# Results for crystals that contain titanium: density, mean nearest-neighbour distance and density of states near the Fermi level

Here I collect 13 crystals that contain titanium together with their density, mean nearest-neighbour distance and density of states near the Fermi level. All values come from my own PBE calculations in VASP.

| crystal | structure | density (g/cm³) | mean nearest-neighbour distance (Å) | DOS within 0.2 eV of the Fermi level (states/eV per atom) |
|---|---|---|---|---|
| HfTiSi | half-Heusler | 6.9 | 2.71 | 2.4 |
| Ti2V2WMo | C2/m | 8.3 | 2.69 | 1.3 |
| TiTaVC | R3m | 8.7 | 2.32 | 1.0 |
| Ti2Ni3S2 | R-3m | 5.8 | 2.31 | 1.0 |
| TiAl3Ni2 | P-3m1 | 4.9 | 2.56 | 0.8 |
| TiNbCN | Pmm2 | 6.3 | 2.22 | 0.8 |
| Ti2TaNbRu4 | P4/mmm | 10.5 | 2.68 | 0.7 |
| TiMoHN | R3m | 7.0 | 2.09 | 0.5 |
| TiWN | P3m1 | 11.1 | 2.10 | 0.4 |
| TiCoNiSi6 | I4mm | 4.3 | 2.36 | 0.4 |
| Ti3WC4 | Pm-3m | 7.7 | 2.17 | 0.3 |
| TiTa2C3 | Immm | 11.3 | 2.20 | 0.3 |
| TiTa2NbV2C4 | Pm | 9.1 | 2.13 | 0.3 |

If I compare two crystals from the table, the one with the larger mean nearest-neighbour distance more often than not has the higher density of states near the Fermi level. Compare TiTa2C3 and TiMoHN. The mean nearest-neighbour distance is 2.20 Å for TiTa2C3 and 2.09 Å for TiMoHN, the density of states near the Fermi level 0.3 states/eV per atom and 0.5 states/eV per atom. Here the crystal with the larger mean nearest-neighbour distance has the lower density of states near the Fermi level, contrary to the trend. Likewise, Ti2TaNbRu4 has a larger mean nearest-neighbour distance than Ti2Ni3S2, at 2.68 Å compared with 2.31 Å, while its density of states near the Fermi level, 0.7 states/eV per atom, is lower than that of Ti2Ni3S2, which is 1.0 states/eV per atom.

I should add that calculations of this kind cannot show whether every crystal here can be made. Some exist only on paper.